Table of volume per atom, Poisson's ratio and longitudinal speed of sound for crystals that contain silicon

This table holds calculated values of the volume per atom, Poisson's ratio and longitudinal speed of sound for 9 crystals that contain silicon. The calculations were done in UPET at the PET-OMat-S level.

| crystal | structure | volume per atom (Å³) | Poisson's ratio | longitudinal speed of sound (km/s) |
|---|---|---|---|---|
| Si3Sn | P-4m2 | 23.815 | 0.25 | 5.96 |
| Ni5Pd3Si2Ge2 | P3m1 | 13.060 | 0.38 | 4.48 |
| Si7Ge5 | Cm | 21.671 | 0.21 | 6.35 |
| Zr2HfSi3N8 | P1 | 11.981 | 0.29 | 6.75 |
| Zn3Si2GeC3S3 | P31m | 14.680 | 0.24 | 7.06 |
| Ti4PdSi | P-6m2 | 15.878 | 0.35 | 5.70 |
| TiTaSi4 | P2/c | 14.445 | 0.21 | 6.94 |
| LaSi6 | Cmcm | 18.744 | 0.29 | 5.91 |
| PdPtSi2 | Pmn2_1 | 15.214 | 0.32 | 5.00 |

There is a general tendency for the longitudinal speed of sound to be lower in crystals whose Poisson's ratio is higher. Compare Zr2HfSi3N8 with Si3Sn. Although the Poisson's ratio of Zr2HfSi3N8 (0.29) is higher than that of Si3Sn (0.25), the longitudinal speed of sound of Zr2HfSi3N8 (6.75 km/s) is higher than that of Si3Sn (5.96 km/s).